## Crystals of space group C2/m that contain oxygen: density and volume per atom

We begin with a table of 15 crystals of space group C2/m that contain oxygen and their density and volume per atom. The values come from calculations with PET-OMat-S, carried out in UPET.

| crystal | density (g/cm³) | volume per atom (Å³) |
|---|---|---|
| Ti4Pb2O9F2 | 5.97 | 12.9 |
| CrCo2CuO4 | 5.86 | 10.5 |
| Hf2In2O7 | 6.79 | 15.5 |
| LaGa2Ag3O6 | 6.66 | 14.5 |
| TiTa2NbO8 | 7.35 | 11.9 |
| BaBiO3 | 7.59 | 17.2 |
| TaPO5 | 5.15 | 13.4 |
| Mg3MnO4 | 3.94 | 10.1 |
| La2AlFeO6 | 6.42 | 11.8 |
| HfSn3O8 | 7.25 | 12.7 |
| La2LuAlO6 | 7.41 | 12.9 |
| Mg5Cd2O7 | 4.97 | 10.9 |
| FeCuS2O8 | 3.60 | 12.0 |
| Co2PbAs2H2O10 | 5.48 | 11.3 |
| Li5SbO5 | 3.56 | 10.0 |

If we compare the volume per atom with the density, we see a general tendency for a larger volume per atom to come with a higher density. An exception is TaPO5. Its volume per atom (13.4 Å³) is larger than that of TiTa2NbO8 (11.9 Å³), while its density (5.15 g/cm³) is lower than that of TiTa2NbO8 (7.35 g/cm³).

Mean atomic mass in u, divided by volume per atom in Å³ and multiplied by 1.6605, gives the density in g/cm³. In other words, density is simply mass per atom over volume per atom. A similar volume per atom does not mean a similar density. TiTa2NbO8 (11.9 Å³) and FeCuS2O8 (12.0 Å³) show this, with densities of 7.35 g/cm³ and 3.60 g/cm³. The volume per atom ranges from 10.0 Å³ for Li5SbO5 to 17.2 Å³ for BaBiO3.